## Calculated change in volume per atom and distance to the site's neighbours for point defects in crystals that contain selenium

Calculations with r2SCAN+D3(BJ) in GPAW 26.7.0 give the change in volume per atom and distance to the site's neighbours shown here. The set holds 11 point defects in crystals that contain selenium.

```
crystal    crystal structure                                              defect  change in volume (%)  mean distance to neighbours (Å)
Ta2Se                 P4/nmm                          Te-doped, cell of 24 atoms                 2.239                            2.880
Ga3InSe4                P3m1      25% Sb, −1% biaxial strain in the (0001) plane                 4.029                            2.874
Ga2InSe3                P3m1                           I-doped, cell of 36 atoms                 1.885                            2.819
NbSe2              CdI2 type                                              25% Bi                10.364                            2.803
GaInSe2                P-3m1  12.5% Pb, −1.2% biaxial strain in the (0001) plane                 0.870                            2.761
ZrHfSe2S2              P-3m1                          Bi-doped, cell of 24 atoms                 1.244                            2.713
MoSe2               P6_3/mmc                                              25% In                 5.064                            2.689
ZrSnSe4                P-3m1                          Ga-doped, cell of 24 atoms                −2.477                            2.622
GaInTeSe                 R3m                          As-doped, cell of 28 atoms                −2.363                            2.430
Se                    P3_221                                             5.56% P                −5.156                            2.280
GaSe                P6_3/mmc                           C-doped, cell of 32 atoms                −2.255                            2.119
```

The largest distance to the site's neighbours belongs to Te-doped Ta2Se (2.880 Å). The smallest distance to the site's neighbours belongs to C-doped GaSe (2.119 Å). In most cases, the distance to the site's neighbours is larger when the change in volume per atom is larger. This is a tendency, not a law. Take NbSe2 with 25% Bi and Te-doped Ta2Se. NbSe2 with 25% Bi has the larger change in volume per atom, 10.364 % against 2.239 %. But its distance to the site's neighbours is smaller, 2.803 Å against 2.880 Å.